### Calculated mean nearest-neighbour distance and formation energy for crystals that contain tin

This table holds mean nearest-neighbour distance and formation energy for 14 crystals that contain tin, each obtained from PBE calculations run in GPAW.

```
crystal              structure  mean nearest-neighbour distance (Å)  formation energy (eV/atom)
CaSnO3        cubic perovskite                                 2.20                      -2.063
Na2SrSnO4                P-6m2                                 2.18                      -1.742
Sr2Sn2As3Cl3                Cm                                 2.80                      -1.051
LaCeCu2Sn2               P-3m1                                 2.87                      -0.541
InCu4Au3Sn4               P4mm                                 2.73                      -0.055
Mg2Cu4SiSn               P-6m2                                 2.47                      -0.042
Ag3Sn                     Pmmn                                 2.98                      -0.022
NiCuAgSn                Pmn2_1                                 2.68                       0.005
GeSn                  wurtzite                                 2.68                       0.041
SnBi                 NiAs type                                 3.19                       0.079
Ge5SnN8                     Pm                                 1.87                       0.097
NbSi4Ge6Sn                C222                                 2.46                       0.236
Ge3Sn4C                  P-43m                                 2.45                       0.351
SnC3                       R3m                                 1.72                       1.491
```

No clear relation between formation energy and mean nearest-neighbour distance appears in this table. The formation energy is highest for SnC3 at 1.491 eV/atom and lowest for CaSnO3 at -2.063 eV/atom.